Calculated elastic constant C12 and volume per atom for crystals of three elements

The table lists elastic constant C12 and volume per atom for 12 crystals of three elements. All values were calculated with SevenNet-0 in SevenNet 0.13.0.

```
crystal      structure  C12 (GPa)  volume per atom (Å³)
Ca3SnS           Pm-3m         21                  29.7
LaY4As5           R-3m         46                  25.8
AgHg2N          P4/mmm         79                  25.3
MgCdSi           I-4m2         21                  22.6
Mg2CdCu        Heusler         60                  18.3
AlCuAu    half-Heusler        120                  17.3
NbAl2Ru          I-4m2        203                  15.5
V4CoRu          P4/mmm        174                  15.0
Nb2Fe3Mo          R-3m        146                  14.2
Ta6CN2            P312        222                  13.7
ZrTaC2          P4/mmm        256                  12.1
Fe8Ni3Cu         P-3m1         64                  11.6
```

The elastic constant C12 and the volume per atom mostly move in opposite directions. Where the elastic constant C12 is higher, the volume per atom is usually smaller. NbAl2Ru and Fe8Ni3Cu are an example of an exception. Although the elastic constant C12 of NbAl2Ru is higher, at 203 GPa against 64 GPa, its volume per atom is larger, at 15.5 Å³ against 11.6 Å³. Of all crystals in the table, Ca3SnS has the largest volume per atom, with 29.7 Å³. Fe8Ni3Cu has the smallest, with 11.6 Å³.